Computed ionisation energy, electron affinity and band gap across a set of sheets that contain oxygen

The table below lists the ionisation energy, electron affinity and band gap of 9 sheets that contain oxygen, all calculated with HSE06@PBE in GPAW 26.7.0. Prior to computing the properties, each structure was relaxed with r2SCAN+rVV10.

\begin{tabular}{lrrrr}
\hline
crystal & form & ionisation energy (eV) & electron affinity (eV) & band gap (eV) \\
\hline
SnPHO3 & single layer & 6.84 & 1.7 & 5.11 \\
SnPbO2 & 2 layers & 4.72 & 2.7 & 1.97 \\
CdH2O2 & 4 layers & 5.54 & 2.1 & 3.46 \\
Hg2MoO4 & single layer & 7.66 & 4.1 & 3.53 \\
HfSnO3 & single layer & 6.21 & 1.5 & 4.67 \\
B2O3 & 4 layers & 8.71 & 1.9 & 6.84 \\
NbSn2BiO6 & single layer & 6.05 & 2.1 & 3.93 \\
GeO & single layer & 6.35 & 3.0 & 3.33 \\
MgH2O2 & 4 layers & 5.82 & 0.8 & 5.01 \\
\hline
\end{tabular}

Among these crystals, B2O3 has the largest band gap, 6.84 eV, and SnPbO2 the smallest band gap, 1.97 eV. Moving to entries with a larger band gap, one usually finds that the electron affinity is smaller. This does not hold for Hg2MoO4 compared with SnPbO2. With a larger band gap, 3.53 eV versus 1.97 eV, Hg2MoO4 nonetheless has a larger electron affinity, 4.1 eV versus 2.7 eV.